Calculated bulk modulus and shear modulus for crystals that contain iodine

The table lists bulk modulus and shear modulus for 11 crystals that contain iodine. All values were calculated with PET-OMat-S in UPET.

| crystal | structure | bulk modulus (GPa) | shear modulus (GPa) |
|---|---|---|---|
| Hf4Si4P2ICl | I4mm | 102.39 | 66.9 |
| MgVPI | P4/mmm | 58.88 | 29.5 |
| NiAgAsI | R3m | 55.78 | 13.3 |
| Ca2MgCdI2N2 | Cmm2 | 38.63 | 11.1 |
| Ca8SbAsP2I4 | P-1 | 29.05 | 17.8 |
| NbAsI | Cm | 27.07 | 16.3 |
| Ca2Mg2As2IBr | Pmm2 | 23.42 | 6.0 |
| KPtS6I | P-31c | 19.06 | 8.0 |
| Ca2I3Br | C2/m | 14.58 | 8.2 |
| LiCuHgI4 | P222 | 14.02 | 6.6 |
| Ca4I5Br3 | Cm | 10.10 | 7.0 |

- Shear modulus and bulk modulus tend to go together. Where the shear modulus is higher, the bulk modulus is usually higher too.
- Ca8SbAsP2I4 and NiAgAsI are one exception. The shear modulus of Ca8SbAsP2I4 is higher (17.8 GPa against 13.3 GPa). But its bulk modulus is lower (29.05 GPa against 55.78 GPa).
- Split the table in two. The 3 crystals that contain phosphorus have a mean shear modulus of 38.1 GPa. The rest have a mean of 9.6 GPa.
- Hf4Si4P2ICl has the highest shear modulus, at 66.9 GPa. Ca2Mg2As2IBr has the lowest, at 6.0 GPa.